Calculated minimum optical phonon frequency and mean nearest-neighbour distance of crystals of space group P4/mmm

The table below collects the minimum optical phonon frequency and mean nearest-neighbour distance of 13 crystals of space group P4/mmm, all of them calculated with PBE in GPAW 26.7.0.

| crystal | min. optical phonon at Γ (cm⁻¹) | mean nearest-neighbour distance (Å) |
|---|---|---|
| ZrHfB2 | 141 | 2.4337 |
| FeNi | 204 | 2.5180 |
| NbAlCo2 | 161 | 2.5274 |
| Zn2CdNi | 59 | 2.6088 |
| AlCu | 223 | 2.6302 |
| VAl | 252 | 2.6679 |
| TiAl6W | 128 | 2.7030 |
| TaNbW2 | 137 | 2.8057 |
| TiGa | 189 | 2.8157 |
| NbAl | 219 | 2.8249 |
| TaAl | 211 | 2.8336 |
| In3Ni | -30 | 2.8463 |
| HfTa | 74 | 2.9489 |

The mean nearest-neighbour distance and the minimum optical phonon frequency of these crystals do not appear to be related in any clear way. Although the mean nearest-neighbour distance of TaAl (2.8336 Å) is close to that of In3Ni (2.8463 Å), the two are clearly apart in minimum optical phonon frequency, with 211 cm⁻¹ against -30 cm⁻¹. Where a single element is replaced by the next one down its group, the minimum optical phonon frequency falls each time, as the series VAl 252 cm⁻¹, NbAl 219 cm⁻¹, TaAl 211 cm⁻¹ shows.

Following common practice, the table reports imaginary phonon frequencies as negative values, and each of these indicates that the structure, as given, is not stable.